Below are the calculated volume per atom, effective electron mass, minimum direct gap and effective hole mass of 12 crystals of space group P2_1. The calculations used PBEsol as implemented in VASP.

```
crystal     volume per atom (Å³)  electron mass (mₑ)  minimum direct gap (eV)  hole mass (mₑ)
Cd3Te3O10                 14.609               1.322                      2.2           2.650
ZnH4SN2                    9.944               0.636                      3.1           0.668
Ge2PN3                    11.960               0.603                      1.3           0.525
CaLiSiHO4                 10.674               0.493                      5.2           1.570
ZnH4SeN2                  10.934               0.467                      2.4           0.539
CaLiGeHO4                 11.318               0.463                      4.1           1.775
MgZnSi2N4                 10.463               0.353                      4.0           1.290
Mg2SiGeN4                 11.194               0.307                      3.6           1.592
Zn2SiGeN4                 10.787               0.262                      2.7           0.780
Na5AlSe2S2                23.481               0.248                      2.4           1.661
AlGaInN3                  12.228               0.184                      1.7           0.458
Ge4SnC                    19.793               0.067                      0.5           0.158
```

As a rule, though not without exceptions, the minimum direct gap is smaller for crystals whose volume per atom is larger. The tendency does not hold for Na5AlSe2S2 and Ge2PN3. Although the volume per atom of Na5AlSe2S2 is larger (23.481 Å³ compared with 11.960 Å³), its minimum direct gap of 2.4 eV is larger than the 1.3 eV of Ge2PN3.

Among these crystals, CaLiSiHO4 has the largest minimum direct gap, 5.2 eV, and Ge4SnC has the smallest, 0.5 eV. The mean minimum direct gap is 3.9 eV for the 4 crystals that contain silicon and 2.2 eV for all other entries.